**Mean nearest-neighbour distance and longitudinal speed of sound of crystals that contain oxygen**

Calculations with MACE-MPA-0 in MACE 0.3.16 gave the mean nearest-neighbour distance and longitudinal speed of sound of 13 crystals that contain oxygen. The table below shows the results.

```
crystal,mean nearest-neighbour distance (Å),longitudinal speed of sound (km/s)
TiGe2O6 (C2),1.765,3.9
LaTa2AlO8 (C2),1.933,4.9
ScAlBi2O6 (R-3),2.058,4.9
AlInSO2 (P1),1.972,5.2
NiSbO3 (R3),2.056,6.0
Ba2SrHf3O9 (Pmm2),2.254,6.0
Hf2TiO6 (Immm),2.135,6.1
SrCu7O12 (Im-3),1.937,6.2
Ba2ScTaO6 (P4/mmm),2.194,6.3
Mg2Ga3InO8 (R-3m),2.023,6.9
HfTi2NbO8 (C2/m),2.016,7.1
VSnO4 (P-42_1m),1.963,7.5
Mg3Al2SnO8 (Cm),1.942,8.0
```

The longitudinal speed of sound ranges from 3.9 km/s for TiGe2O6 to 8.0 km/s for Mg3Al2SnO8. In this table, the mean nearest-neighbour distance and the longitudinal speed of sound show no clear relation. A similar mean nearest-neighbour distance does not mean a similar longitudinal speed of sound. LaTa2AlO8 and Mg3Al2SnO8 have a mean nearest-neighbour distance of 1.933 Å and 1.942 Å, but a longitudinal speed of sound of 4.9 km/s and 8.0 km/s.